Here the calculated band gaps are shown for 7 crystals of three elements. The values come from HSE06 calculations carried out in the unnamed code. The calculations start from structures that were relaxed earlier with PBEsol. The mean atomic mass is taken from the formula of each crystal and does not come from the calculations.

| crystal | structure | mean atomic mass (u) | band gap (eV) |
|---|---|---|---|
| MnPtSe2 | Pmma | 101.99 | 0.00 |
| MgTiO3 | R-3 | 24.03 | 5.31 |
| NaAuSe | P6_3/mmc | 99.64 | 0.00 |
| TiSn3O8 | I-42m | 44.33 | 3.41 |
| Sr2ZnH6 | I4/mmm | 27.41 | 2.26 |
| Sc2CoSn | P4/mmm | 66.89 | 0.00 |
| Ga5AsP4 | R3m | 54.74 | 2.01 |

The band gap mostly runs against the mean atomic mass, so that a higher mean atomic mass tends to come with a smaller band gap. One exception is TiSn3O8 compared with Sr2ZnH6: its mean atomic mass is higher, 44.33 u against 27.41 u, but its band gap of 3.41 eV is larger than the 2.26 eV of Sr2ZnH6.